## Sheets that contain hafnium: ionisation energy, band gap and electron affinity

This table lists the ionisation energy, band gap and electron affinity of 10 sheets that contain hafnium, as calculated with HSE06@PBE in GPAW. Relaxation of the structures had been done with PBE in advance.

```
crystal         ionisation energy (eV)  band gap (eV)  electron affinity (eV)
ZrHfSnS6                          7.23          1.641                    5.58
Zr2Hf2Te3Se3S2                    5.34          0.622                    4.72
HfS2                              6.97          2.247                    4.73
HfIN                              5.56          1.923                    3.64
Zr2Hf2Se3S5                       6.48          1.691                    4.79
HfSnS4                            7.22          1.219                    6.00
ZrHf2S6                           6.98          2.242                    4.74
HfPtS4                            6.58          1.630                    4.95
HfSe2                             6.03          1.450                    4.58
ZrHf3S8                           6.98          2.193                    4.78
```

In most cases, the crystals whose ionisation energy is higher also have a larger electron affinity. Not every pair follows this. For ZrHf2S6, the ionisation energy is higher than for HfPtS4 (6.98 eV against 6.58 eV), but the electron affinity is smaller (4.74 eV against 4.95 eV). The comparison of HfS2 with Zr2Hf2Se3S5 gives one more exception. Here HfS2 shows the higher ionisation energy, 6.97 eV against 6.48 eV, whereas its electron affinity of 4.73 eV is smaller than the value of 4.79 eV for Zr2Hf2Se3S5. The highest ionisation energy in the table belongs to ZrHfSnS6 (7.23 eV), the lowest to Zr2Hf2Te3Se3S2 (5.34 eV). Of the crystals in the table, 3 contain selenium. Their mean ionisation energy is 5.95 eV, while the remaining ones average 6.79 eV.